Listed below are 9 crystals of three elements together with their density, elastic constant C33 and mean nearest-neighbour distance. Each value comes from a calculation with PBEsol+D3(BJ) in GPAW 26.7.0.

```
crystal  structure  density (g/cm³)  C33 (GPa)  mean nearest-neighbour distance (Å)
Hg2SeS       P-4m2            8.028      69.95                                 2.56
Cd2SeS       P-4m2            5.471      73.18                                 2.53
TlCuS2       P-4m2            6.521      91.11                                 2.33
MgZnSe2      P-6m2            4.601      92.13                                 2.49
GaInSe2     P4/mmm            6.598     122.96                                 2.77
LiICl2        R-3m            2.956     126.22                                 2.35
B2SbAs       P-4m2            5.954     240.76                                 2.12
GaBP2          R3m            3.804     296.55                                 2.06
GaBP2         P3m1            3.821     326.25                                 2.07
```

The elastic constant C33 ranges from 69.95 GPa for Hg2SeS to 326.25 GPa for GaBP2 (P3m1). The mean nearest-neighbour distance and the elastic constant C33 mostly move in opposite directions. A crystal with a larger mean nearest-neighbour distance usually has a lower elastic constant C33. Comparing GaInSe2 with Cd2SeS shows an exception. The mean nearest-neighbour distance of GaInSe2 is larger (2.77 Å against 2.53 Å), while its elastic constant C33 is higher (122.96 GPa against 73.18 GPa).